**The work function and density of states near the Fermi level of films with (10-10) faces**

The table lists the work function and density of states near the Fermi level of 10 films with (10-10) faces. All values were calculated with HISS in the unnamed plane-wave code. The atomic positions and cells had already been relaxed with r2SCAN.

```
crystal	crystal structure	film	work function (eV)	DOS within 0.2 eV of the Fermi level (states/eV per atom)
Nb2Al3Cu(10-10)	P6_3/mmc	13.3 Å	4.201	0.274
ZrHfSn(10-10)	P-62m	20.0 Å	3.864	0.444
CoS(10-10)	NiAs type	5.7 Å	5.918	0.228
ZrO(10-10)	P-62m	7.6 Å	3.498	0.366
Zr6GeBi2(10-10)	P-62m	13.2 Å	3.774	0.567
Ba2Sr7(10-10)	P-3m1	11.6 Å	2.420	1.403
Zr3Ti3SiGe2(10-10)	P-62m	18.2 Å	3.473	0.459
Zn2Al7(10-10)	P-31m	12.7 Å	4.158	0.341
Mo2C(10-10)	P-31m	18.0 Å	4.580	0.518
MgGa3Ni4(10-10)	R-3m	5.9 Å	4.073	0.348
```

Of all crystals in the table, CoS(10-10) has the largest work function, at 5.918 eV. The smallest work function belongs to Ba2Sr7(10-10), at 2.420 eV. Crystals with a higher density of states near the Fermi level mostly have a smaller work function. This is a tendency, not a strict rule. One exception is Mo2C(10-10) against ZrO(10-10). Mo2C(10-10) has the higher density of states near the Fermi level (0.518 states/eV per atom against 0.366 states/eV per atom). Yet its work function is larger: 4.580 eV against 3.498 eV.